The table lists the volume per atom and maximum zone-centre phonon frequency without LO shift of 20 crystals that contain bismuth, calculated with PET-OMat-S in UPET 0.3.1. The mean atomic mass is not a calculated result but follows from the formula.

```
crystal     structure  mean atomic mass (u)  volume per atom (Å³)  max. phonon at Γ, no LO shift (cm⁻¹)
Hg3Bi2          P-3m1                 203.9                  30.2                                  81.5
AgSn2Bi2Sb      P-6m2                 147.5                  28.1                                 106.9
PbBi2Te4        I-4m2                 162.2                  37.2                                 108.8
Cu3Ag3SnBi       Pmm2                 105.2                  18.1                                 173.8
RhBi        NiAs type                 155.9                  21.6                                 179.3
GeBi2Te3Se       Imm2                 136.1                  35.3                                 221.7
Na2LaBiSb      P4/nmm                 103.1                  31.1                                 278.8
AlCu6Bi          Pmm2                  77.2                  14.4                                 299.6
LiMgBi         P4/nmm                  80.1                  23.5                                 318.4
Sc3BBi          Pm-3m                  70.9                  20.6                                 490.8
In3BBiAs3        Amm2                  98.6                  24.8                                 541.1
LaRuBi2O6          R3                  75.4                  15.4                                 561.4
LaPb2BiO6         R-3                  85.8                  17.2                                 587.4
Mn2BiSbO6          Cm                  53.7                  13.5                                 612.2
BiFeO3            R3c                  62.6                  12.9                                 620.2
Sc2FeBiO6          Cm                  45.1                  18.0                                 697.5
AlFeBi2O6      P4/mmm                  59.7                  11.1                                 716.2
Ca2VBiO6         I4/m                  43.6                  13.4                                 733.5
RbV2BiO6        I-42m                  49.2                  12.2                                 748.9
TaPb2BiO6       Fm-3m                  90.0                  15.8                                 792.6
```

As a rule, where the mean atomic mass is higher, the maximum zone-centre phonon frequency without LO shift is lower. Against this tendency, TaPb2BiO6 has a higher mean atomic mass than Mn2BiSbO6 (90.0 u against 53.7 u) and yet a higher maximum zone-centre phonon frequency without LO shift (792.6 cm⁻¹ against 612.2 cm⁻¹). The 9 crystals that contain oxygen have a mean maximum zone-centre phonon frequency without LO shift of 674.4 cm⁻¹, the others one of 254.6 cm⁻¹. The highest maximum zone-centre phonon frequency without LO shift in the table belongs to TaPb2BiO6, 792.6 cm⁻¹, the lowest to Hg3Bi2, 81.5 cm⁻¹. Calculations of this kind do not show whether all these crystals can be made. Some exist only on paper.